Electron affinity, minimum direct gap and ionisation energy in films with (100) faces

This entry lists 19 films with (100) faces together with their electron affinity, minimum direct gap and ionisation energy, which I obtained from LDA calculations in VASP. Before these calculations I relaxed the structures with PBE.

```
crystal         crystal structure             film  electron affinity (eV)  minimum direct gap (eV)  ionisation energy (eV)
SiO2(100)                P4_32_12           10.2 Å                     5.3                    2.116                   7.443
AlIn2As3(100)               I-4m2            6.4 Å                     4.9                    0.790                   5.209
Si3GeC2(100)                   C2           10.2 Å                     4.8                    0.208                   5.046
ZrHfO4(100)                  Cmmm           10.3 Å                     4.8                    2.545                   7.294
CO2(100)                 P4_12_12            6.1 Å                     4.8                    4.909                   9.684
AlB2N3(100)                  Imm2            4.1 Å                     4.7                    1.172                   5.791
AlGaO3(100)                  C2/m            6.0 Å                     4.6                    2.994                   7.527
Si2GeC(100)                Pmn2_1            3.4 Å                     4.3                    1.053                   5.084
MgZnO2(100)                Pmn2_1            9.9 Å                     4.1                    2.063                   6.118
SnPb4S5(100)               I4/mmm            8.5 Å                     3.7                    1.140                   4.774
SiGe(100)                    Pmna  7.9 Å, H-capped                     3.7                    1.064                   4.731
Sr2ZrTiO6(100)               I4/m           11.4 Å                     3.6                    2.847                   6.401
LiGeBO4(100)                  I-4            4.6 Å                     3.5                    3.716                   7.252
Al2O3(100)                   C2/m           11.6 Å                     3.1                    4.281                   7.279
Y2ScInN4(100)               I-4m2            9.6 Å                     2.9                    1.053                   3.984
CsAlBr4(100)                 Pnma           12.6 Å                     2.9                    4.104                   6.984
ZrO2(100)                P4_2/nmc           16.3 Å                     2.7                    3.365                   6.047
YScAlN3(100)                 C2/m           14.4 Å                     2.7                    0.919                   3.606
BaClF(100)                 P4/nmm           11.1 Å                     1.5                    4.898                   6.356
```

Of all entries, CO2(100) comes out with the highest ionisation energy (9.684 eV), while YScAlN3(100) has the lowest (3.606 eV). Where the minimum direct gap is larger, the ionisation energy tends to be higher too, with some exceptions. An exception I find is BaClF(100), whose minimum direct gap (4.898 eV) is larger than that of SiO2(100) (2.116 eV) while its ionisation energy (6.356 eV) is lower than that of SiO2(100) (7.443 eV). For the 9 entries that contain oxygen, the mean ionisation energy comes to 7.227 eV, compared with 5.157 eV for all others.